Crystals that contain germanium: density of states near the Fermi level, density and mean nearest-neighbour distance

For 12 crystals that contain germanium, the table gives density of states near the Fermi level, density and mean nearest-neighbour distance. Everything in it was computed with PBEsol in the unnamed code. The mean atomic mass isn't a calculated result. It follows directly from the formula.

<table>
<tr><th>crystal</th><th>DOS within 0.2 eV of the Fermi level (states/eV per atom)</th><th>mean atomic mass (u)</th><th>density (g/cm³)</th><th>mean nearest-neighbour distance (Å)</th></tr>
<tr><td>TaGe2 (P6_222)</td><td>0.365</td><td>109</td><td>11.42</td><td>2.6525</td></tr>
<tr><td>GeSn3 (I-42d)</td><td>0.507</td><td>107</td><td>7.18</td><td>2.8713</td></tr>
<tr><td>Pd6SiGe2 (P-62m)</td><td>0.227</td><td>90</td><td>10.39</td><td>2.4868</td></tr>
<tr><td>YPd2Ge2 (I4/mmm)</td><td>0.525</td><td>89</td><td>8.33</td><td>2.5977</td></tr>
<tr><td>WMoSi2Ge2 (Amm2)</td><td>0.139</td><td>80</td><td>9.46</td><td>2.6247</td></tr>
<tr><td>NiPdGe2 (P2_1/m)</td><td>0.332</td><td>78</td><td>8.89</td><td>2.3867</td></tr>
<tr><td>CoGe2 (fluorite)</td><td>0.449</td><td>68</td><td>7.77</td><td>2.4201</td></tr>
<tr><td>Ti3TaSi2Ge2 (Pmmm)</td><td>0.612</td><td>66</td><td>7.19</td><td>2.5930</td></tr>
<tr><td>Ni6SiGe2 (P-62m)</td><td>0.319</td><td>58</td><td>8.58</td><td>2.3272</td></tr>
<tr><td>Ti3NbSi2Ge2 (Pmmm)</td><td>0.612</td><td>55</td><td>5.98</td><td>2.5950</td></tr>
<tr><td>Ti3VSi2Ge2 (Pmmm)</td><td>0.666</td><td>49</td><td>5.67</td><td>2.5630</td></tr>
<tr><td>Si4GeC3 (P-43m)</td><td>0.144</td><td>28</td><td>3.64</td><td>1.9907</td></tr>
</table>

Going up in mean nearest-neighbour distance, the mean atomic mass mostly goes up as well: a larger mean nearest-neighbour distance tends to come with a higher mean atomic mass. Ti3NbSi2Ge2 doesn't fit that tendency. Its mean nearest-neighbour distance is larger than that of NiPdGe2 (2.5950 Å against 2.3867 Å), yet its mean atomic mass is lower (55 u against 78 u). Look at Ti3VSi2Ge2 2.5630 Å, Ti3NbSi2Ge2 2.5950 Å, Ti3TaSi2Ge2 2.5930 Å: one element changes down a group, but there is no steady rise or fall in the mean nearest-neighbour distance. A similar mean nearest-neighbour distance doesn't mean a similar mean atomic mass here. YPd2Ge2 and Ti3NbSi2Ge2 have 2.5977 Å and 2.5950 Å, but 89 u and 55 u. GeSn3 has the largest mean nearest-neighbour distance in the table (2.8713 Å), and Si4GeC3 has the smallest mean nearest-neighbour distance (1.9907 Å).